CP2K calculations at the PBE level gave the mean nearest-neighbour distance, work function and surface energy of 12 films with (100) faces that contain silicon shown in the table.

| crystal | crystal structure | film | mean nearest-neighbour distance (Å) | work function (eV) | surface energy (J/m²) |
|---|---|---|---|---|---|
| HfSiO(100) | P4/nmm | 8.2 Å | 2.231 | 4.4 | 1.08 |
| ZrPtSi2(100) | Pmn2_1 | 8.1 Å | 2.551 | 4.3 | 1.18 |
| PdPtSi(100) | I-4m2 | 4.0 Å | 2.439 | 5.1 | 1.35 |
| PtSi(100) | Pnma | 8.4 Å | 2.406 | 5.0 | 1.58 |
| TiTaSiGe(100) | Pmn2_1 | 5.2 Å | 2.535 | 4.4 | 1.64 |
| TiSi(100) | Cmmm | 5.4 Å | 2.643 | 4.0 | 1.67 |
| Hf2Si3Ge(100) | C2 | 8.8 Å | 2.610 | 4.2 | 1.70 |
| ZrSiS(100) | P4/nmm | 5.3 Å | 2.555 | 4.4 | 1.76 |
| PdIrSi2(100) | Pmn2_1 | 5.2 Å | 2.376 | 4.8 | 1.79 |
| ZrHfSi2(100) | P2_1/m | 10.6 Å | 2.622 | 3.8 | 1.83 |
| NiSi(100) | Pnma | 12.8 Å | 2.290 | 4.8 | 2.15 |
| Co3NiSi4(100) | P2_1 | 8.9 Å | 2.266 | 4.7 | 2.26 |

No clear relation between the work function and the surface energy can be seen in this table. Of the crystals in the table, 3 contain platinum. Their mean surface energy is 1.37 J/m², while that of the others is 1.76 J/m².